## Calculated values of degree of spin polarisation near the Fermi level, formation energy, density and mean nearest-neighbour distance across crystals of space group Cmmm that contain oxygen

This table summarises the degree of spin polarisation near the Fermi level, formation energy, density and mean nearest-neighbour distance of 10 crystals of space group Cmmm that contain oxygen. Each value comes from a PBE calculation run in the unnamed plane-wave code.

```
crystal,degree of spin polarisation (%),formation energy (eV/atom),density (g/cm³),mean nearest-neighbour distance (Å)
TiTaO4,59.32,-2.842,7.088,2.02
TiVO4,99.61,-2.649,4.353,1.93
TaVO4,95.05,-2.561,7.275,2.00
NbVO4,83.92,-2.469,5.164,2.00
NbCrO4,92.77,-2.335,5.257,1.99
TaRuO4,49.60,-1.883,8.318,2.01
NbRuO4,44.78,-1.801,6.231,2.01
MnCrO4,77.90,-1.782,4.984,1.89
VTeO,75.93,-1.150,6.420,2.21
VBiSe2O2,29.72,-0.906,6.560,2.21
```

The degree of spin polarisation near the Fermi level ranges from 29.72 % for VBiSe2O2 to 99.61 % for TiVO4. On the whole, the degree of spin polarisation near the Fermi level tends to fall as the mean nearest-neighbour distance rises. TaVO4 and MnCrO4 go against this tendency. TaVO4 has the larger mean nearest-neighbour distance (2.00 Å against 1.89 Å), yet its degree of spin polarisation near the Fermi level is higher (95.05 % against 77.90 %).